In this table, 16 crystals of space group P4/mmm that contain chlorine appear with their maximum zone-centre phonon frequency without LO shift, refractive index and minimum optical phonon frequency. None of the numbers were measured. All were calculated with PBE in VASP 6.6.1.

```
crystal,"max. phonon at Γ, no LO shift (cm⁻¹)",long-wavelength refractive index,min. optical phonon at Γ (cm⁻¹)
K2ClF,205,1.45,-73.89
Li2ClF,476,1.59,-257.49
Na2BrCl,169,1.63,62.98
K2PtCl4,317,1.63,68.19
Rb2BrCl,121,1.64,39.35
Cs2BrCl,112,1.68,30.81
Li2BrCl,246,1.78,23.50
Li6BrClO2,546,1.84,106.42
NaAgCl2,189,1.93,49.66
LiAgCl2,193,1.99,-94.37
Ca6AsPCl6,279,2.10,60.48
Ca6SbPCl6,307,2.11,54.65
Ca6BiPCl6,313,2.13,44.73
Ag2ClF,237,2.15,-31.92
Ag2BrCl,141,2.32,28.32
YBi2ClO4,519,2.34,52.50
```

As far as this table goes, refractive index does not follow maximum zone-centre phonon frequency without LO shift in any clear way. The highest refractive index in the table belongs to YBi2ClO4, at 2.34, and the lowest to K2ClF, at 1.45. Averaged over the 4 crystals that contain silver, the refractive index is 2.10, against 1.83 for the rest. A single element is replaced by the next heavier one from the same group in this series, and the refractive index grows each time: Ca6AsPCl6 2.10, Ca6SbPCl6 2.11, Ca6BiPCl6 2.13. A negative value in the phonon frequency column marks an imaginary frequency, and a structure with one is not stable in this form.